# Work function and density of states near the Fermi level of films with (001) faces

The following table contains calculated values of the work function and density of states near the Fermi level for 12 films with (001) faces. The calculations were carried out in VASP 6.6.1 with optB86b-vdW. Relaxation of the crystal structures had been carried out with PBEsol in advance.

```
crystal         crystal structure                     film  work function (eV)  DOS within 0.2 eV of the Fermi level (states/eV per atom)
Ag4Au3Sn8(001)                  –  10 Å, Ag at the surface               4.414                                                      0.458
Fe2MoB4(001)                 Immm                    6.3 Å               4.800                                                      0.596
Ta3Si2Ge4(001)                 C2                    6.7 Å               4.455                                                      0.897
Au3Sn8Sb4(001)                  –  10 Å, Sb at the surface               4.366                                                      0.347
MoSi(001)                   P2_13                    7.3 Å               4.361                                                      0.753
LuBi(001)               rock salt                    9.2 Å               3.996                                                      0.152
Re2Si(001)                 I4/mmm                    9.5 Å               4.889                                                      0.955
MoGe2(001)                   Pnma                    8.5 Å               4.186                                                      0.502
Ru2Si(001)                   Pnma                    7.4 Å               4.837                                                      0.973
Ir(001)                       fcc                   11.5 Å               5.779                                                      0.945
Al2Cu(001)                      –  13 Å, Cu at the surface               4.252                                                      0.367
NiCu6(001)                      –   8 Å, Cu at the surface               4.754                                                      0.425
```

The largest work function in the table is found for Ir(001) (5.779 eV), the smallest for LuBi(001) (3.996 eV). A larger work function tends to go with a higher density of states near the Fermi level in this table.

This does not hold for NiCu6(001) and MoSi(001). The work function of NiCu6(001) is larger (4.754 eV against 4.361 eV), but its density of states near the Fermi level is lower (0.425 states/eV per atom against 0.753 states/eV per atom). Au3Sn8Sb4(001) and MoGe2(001) constitute a further counterexample. The larger work function is obtained for Au3Sn8Sb4(001), at 4.366 eV compared with 4.186 eV for MoGe2(001). Nevertheless, the density of states near the Fermi level of Au3Sn8Sb4(001) (0.347 states/eV per atom) is lower than the 0.502 states/eV per atom calculated for MoGe2(001). Au3Sn8Sb4(001) (work function 4.366 eV, density of states near the Fermi level 0.347 states/eV per atom) and MoSi(001) (work function 4.361 eV, density of states near the Fermi level 0.753 states/eV per atom) agree closely in the first property but not in the second.